For each of 15 point defects in crystals that contain gold, the file records the distance to the site's neighbours and change in volume per atom as calculated with SevenNet-0 using SevenNet.

```
crystal	crystal structure	defect	mean distance to neighbours (Å)	change in volume (%)
La2AuPt	Amm2	8.33% Sr	3.243	0.36
CuAuSn2	P3m1	5.56% Bi	2.935	0.81
Au	I4/mmm	Ga-doped, cell of 36 atoms	2.923	-0.13
AuPdSn2	P-3m1	Ge-doped, cell of 36 atoms	2.894	1.22
InAuSb2	P3m1	Hg-doped, cell of 36 atoms	2.887	0.93
AuPd	R-3m	25% Ag, +0.8% biaxial strain in the (0001) plane	2.856	-0.18
CuAu2Sn3	P-3m1	16.7% Sb	2.828	0.53
GaAu	Pnma	12.5% Pt	2.808	-1.26
Cu5AuSn6	P-3m1	16.7% Sb	2.804	0.34
Co2AuSn	Pmmm	25% In, +1% biaxial strain in the (100) plane	2.754	1.48
Li2GaAu	F-43m	Mn-doped, cell of 32 atoms	2.729	-0.57
LiGaAu	half-Heusler	25% Cu	2.632	-1.83
Ni2CuAuSn4	P2/m	Co-doped, cell of 32 atoms	2.592	-0.08
KAuF4	I4/mcm	Cl-doped, cell of 24 atoms	2.249	4.11
Cs4AgAu3O4	Fmm2	Pb-doped, cell of 36 atoms	2.196	0.76
```

The largest change in volume per atom in the table belongs to Cl-doped KAuF4 (4.11 %), and the smallest to LiGaAu with 25% Cu (-1.83 %). The change in volume per atom of a crystal here gives little indication of its distance to the site's neighbours.